**Calculated elastic constant C11 and volume per atom of crystals of space group P6_3mc**

Below are 7 crystals of space group P6_3mc with their elastic constant C11 and volume per atom. The values come from PBEsol calculations run in VASP.

```
crystal  C11 (GPa)  volume per atom (Å³)
TaSiC2         388                12.172
KMgAs           65                32.371
Zn2CdS3        104                20.997
TiSiC2         345                11.553
RbSnAs          53                32.822
BeHgS2          92                19.220
BeAgSb         101                19.156
```

The elastic constant C11 ranges from 53 GPa for RbSnAs to 388 GPa for TaSiC2. As a rule here, the elastic constant C11 is lower in crystals whose volume per atom is larger. TaSiC2 and TiSiC2 go against this. Although TaSiC2 has the larger volume per atom of the two (12.172 Å³ and 11.553 Å³), its elastic constant C11 of 388 GPa is higher than the 345 GPa of TiSiC2.